### Calculated transverse speed of sound, volume per atom and Poisson's ratio of crystals that contain nickel

Using PET-OMat-S in UPET, the transverse speed of sound, volume per atom and Poisson's ratio were calculated for 13 crystals that contain nickel, and these values make up the table below.

| crystal | transverse speed of sound (km/s) | volume per atom (Å³) | Poisson's ratio |
|---|---|---|---|
| Ni6SiGe2 (P-6) | 2.8 | 11.677 | 0.3369 |
| NiCu6Pt (P-6m2) | 2.2 | 12.251 | 0.3567 |
| Co2Ni3 (Immm) | 3.3 | 10.778 | 0.2776 |
| MgNi2Sb (Heusler) | 2.2 | 14.696 | 0.3551 |
| Mn2Co2Ni3Pd (Pmm2) | 2.8 | 11.908 | 0.3040 |
| AlNiCuIr (Pmmm) | 2.5 | 12.633 | 0.3398 |
| NiPd3Si8 (Pm-3m) | 1.4 | 15.583 | 0.4578 |
| Ti4CoNiCu2 (P2_1/m) | 3.0 | 13.891 | 0.3144 |
| AlNiCu2 (P2/m) | 2.7 | 12.032 | 0.3416 |
| NiPdPt2Si4 (Pm) | 2.5 | 14.480 | 0.3347 |
| Mn2Fe3Ni3 (Pmm2) | 3.2 | 11.073 | 0.1724 |
| LaNiCu4 (Cmmm) | 2.1 | 15.438 | 0.3408 |
| LuZnInNi (F-43m) | 1.9 | 17.620 | 0.3348 |

Of all the crystals in the table, NiPd3Si8 has the highest Poisson's ratio at 0.4578, while Mn2Fe3Ni3 has the lowest Poisson's ratio at 0.1724. There is a tendency in the table for a higher Poisson's ratio to go together with a lower transverse speed of sound, even if not every crystal fits it. Not all crystals fit this pattern, as the case of AlNiCu2 and LuZnInNi shows: the Poisson's ratio of AlNiCu2 is higher (0.3416 against 0.3348), while its transverse speed of sound is higher (2.7 km/s against 1.9 km/s). Taking only the 3 crystals that contain silicon, the mean Poisson's ratio is 0.3765, while for the remaining crystals it is 0.3137.